This table contains 11 crystals of space group R3m that contain nitrogen. Their band gap and lattice parameter a were computed with MS2 in VASP 6.6.1. The mean atomic mass follows from the composition and is therefore not a calculated result.

```
crystal     mean atomic mass (u)  band gap (eV)   a (Å)
TiWCN                      64.43            0.0  3.0358
Ga4Sb2PN                   70.92            0.0  3.9233
AlInAsN                    57.68            0.0  3.0386
InAlN2                     42.45            0.9  3.2952
ZnSiN2                     30.37            0.9  3.0462
ScInN2                     46.95            1.2  3.5104
Sc3AlInN5                  34.67            1.2  3.1604
ScAl2In2N5                 39.86            1.2  3.3316
Y2ScAl2N5                  34.68            2.4  3.3937
ScAl2Ga2N5                 30.84            2.7  3.1804
GaAlN2                     31.18            2.9  3.1251
```

The largest lattice parameter a in the table is found for Ga4Sb2PN (3.9233 Å), the smallest for TiWCN (3.0358 Å). No consistent connection is found here between lattice parameter a and band gap. Nearly equal lattice parameter a (3.1604 Å for Sc3AlInN5, 3.1804 Å for ScAl2Ga2N5) does not imply similar band gap here, as the values of 1.2 eV and 2.7 eV show.